Surface energy and mean nearest-neighbour distance of films that contain molybdenum

Listed here are 6 films that contain molybdenum together with their surface energy and mean nearest-neighbour distance. The values come from PET-OMat-S calculations run in UPET.

```
crystal,crystal structure,film,surface energy (J/m²),mean nearest-neighbour distance (Å)
PtMo(001),Pmma,14.7 Å,2.0,2.73
TiAl6Mo(010),C2/m,3.8 Å,1.7,2.60
TiMoSi2(010),P-6m2,4.4 Å,1.9,2.50
VMoAs2(10-10),P-3m1,8.6 Å,1.1,2.46
ZrMoN2(11-20),P-6m2,6.0 Å,1.2,2.09
HfMoN2(11-20),P-6m2,7.2 Å,1.4,2.07
```

The mean nearest-neighbour distance ranges from 2.07 Å for HfMoN2(11-20) to 2.73 Å for PtMo(001). In most cases, a crystal whose surface energy is higher also has a larger mean nearest-neighbour distance. Compare HfMoN2(11-20) with VMoAs2(10-10): the surface energy is 1.4 J/m² for HfMoN2(11-20) and 1.1 J/m² for VMoAs2(10-10), so HfMoN2(11-20) has the higher surface energy. Its mean nearest-neighbour distance, however, is smaller, 2.07 Å against 2.46 Å.